Listed here are 10 crystals that contain indium with their formation energy, minimum optical phonon frequency and Poisson's ratio, calculated with SevenNet-l3i5+D3(BJ) in SevenNet.

\begin{tabular}{lrrrr}
\hline
crystal & structure & formation energy (eV/atom) & min. optical phonon at Γ (cm⁻¹) & Poisson's ratio \\
\hline
InBN2 & P-4m2 & -0.0808 & 234 & 0.293 \\
ScAlIn2O6 & R3 & -2.4562 & 142 & 0.299 \\
Sc4InN5 & C2/m & -1.6580 & 136 & 0.246 \\
ScInO3 & R3m & -2.5500 & 107 & 0.338 \\
GaIn4BN6 & P3 & -0.1363 & 104 & 0.317 \\
Sc4InN5 & R-3m & -1.6644 & 99 & 0.246 \\
AlInCu2O4 & Imm2 & -1.5655 & 42 & 0.350 \\
Ga3In2As4N & R3m & -0.1530 & 28 & 0.333 \\
In8Te3Se3S2 & Pm & -0.4242 & 16 & 0.319 \\
Ga3In5Te3Se5 & Cm & -0.4039 & 15 & 0.316 \\
\hline
\end{tabular}

The highest formation energy in the table is that of InBN2, -0.0808 eV/atom. The lowest is that of ScInO3, -2.5500 eV/atom. Across the table, the minimum optical phonon frequency does not predict the formation energy in any clear way. The 4 crystals that contain scandium have a mean formation energy of -2.0821 eV/atom. The others have a mean of -0.4606 eV/atom.